### Calculated effective electron mass and lattice parameter c of crystals of space group Pmm2

Each row of the table is one of 10 crystals of space group Pmm2. The columns give the effective electron mass and lattice parameter c from GFN1-xTB calculations. Tblite was used for all of them.

```json
[
  {"crystal": "B4P3N", "electron mass (mₑ)": 0.666, "c (Å)": 4.323},
  {"crystal": "Si3SnC4", "electron mass (mₑ)": 0.410, "c (Å)": 4.562},
  {"crystal": "Si3PbC4", "electron mass (mₑ)": 0.389, "c (Å)": 4.654},
  {"crystal": "B4SbAsP2", "electron mass (mₑ)": 0.485, "c (Å)": 4.734},
  {"crystal": "B2PN", "electron mass (mₑ)": 0.551, "c (Å)": 5.032},
  {"crystal": "GaB3PN3", "electron mass (mₑ)": 0.728, "c (Å)": 5.148},
  {"crystal": "AlB7P4N4", "electron mass (mₑ)": 0.328, "c (Å)": 5.184},
  {"crystal": "GaB7P4N4", "electron mass (mₑ)": 0.301, "c (Å)": 5.192},
  {"crystal": "W3MoS8", "electron mass (mₑ)": 0.823, "c (Å)": 5.566},
  {"crystal": "W3MoSe8", "electron mass (mₑ)": 0.680, "c (Å)": 5.719}
]
```

W3MoS8 has the largest effective electron mass here, 0.823 mₑ. GaB7P4N4 has the smallest, 0.301 mₑ. In this table, knowing the effective electron mass of a crystal tells us little about its lattice parameter c.